# Calculated minimum optical phonon frequency, lattice parameter a and band gap for crystals of space group R-3m that contain iodine

This table reports the minimum optical phonon frequency, lattice parameter a and band gap of 7 crystals of space group R-3m that contain iodine, calculated with LDA using CP2K 2026.2.

| crystal | min. optical phonon at Γ (cm⁻¹) | a (Å) | band gap (eV) |
|---|---|---|---|
| CdPbI4 | 16.09 | 4.30 | 1.706 |
| HgPbI4 | 15.16 | 4.32 | 1.097 |
| ZnPbI4 | 15.57 | 4.16 | 1.212 |
| GeBi2I2 | −40.45 | 4.27 | 0.000 |
| Ca2SbI | 57.40 | 4.50 | 0.972 |
| NiI2 | 78.30 | 3.85 | 0.000 |
| MnPbI4 | 17.64 | 4.20 | 1.196 |

No clear relation between the band gap and the minimum optical phonon frequency is apparent in this table. A mean band gap of 1.303 eV is found for the 4 entries that contain lead, while the remaining entries give 0.324 eV. As is usual for LDA, the calculated band gaps tend to be smaller than measured ones. For the phonon frequencies tabulated here, negative values correspond to imaginary modes. Such modes indicate that this form of the structure is not stable.